A look at minimum direct gap and formation energy across crystals that contain phosphorus

Below you'll find the minimum direct gap and formation energy of 11 crystals that contain phosphorus. Everything was calculated in VASP at the PBEsol level. The mean atomic mass is fixed by the formula alone and isn't an output of the calculations.

| crystal | mean atomic mass (u) | minimum direct gap (eV) | formation energy (eV/atom) |
|---|---|---|---|
| BP (R-3m) | 21 | 2.35 | −0.34 |
| Al8AsP7 (Cm) | 32 | 0.56 | −0.27 |
| B3SbP2 (Cmc2_1) | 36 | 0.46 | −0.06 |
| Al5InP6 (Pmm2) | 36 | 1.28 | −0.51 |
| LiAgP2S6 (C2) | 37 | 1.48 | −0.39 |
| Al2InP3 (Cm) | 44 | 1.72 | −0.44 |
| Cu4PbP10 (R3m) | 51 | 0.86 | −0.13 |
| CaLaPO (R-3m) | 56 | 2.14 | −2.10 |
| Ga7As3P4 (Cm) | 60 | 1.15 | −0.36 |
| P2Se5 (Fdd2) | 65 | 0.52 | 0.13 |
| CuAu2PS4 (I-4) | 77 | 0.38 | −0.09 |

Minimum direct gap and formation energy mostly pull in opposite directions in this table. One exception is BP against Al5InP6: BP has the larger minimum direct gap (2.35 eV versus 1.28 eV), but its formation energy is higher, −0.34 eV/atom versus −0.51 eV/atom. The range of formation energy runs from −2.10 eV/atom for CaLaPO up to 0.13 eV/atom for P2Se5.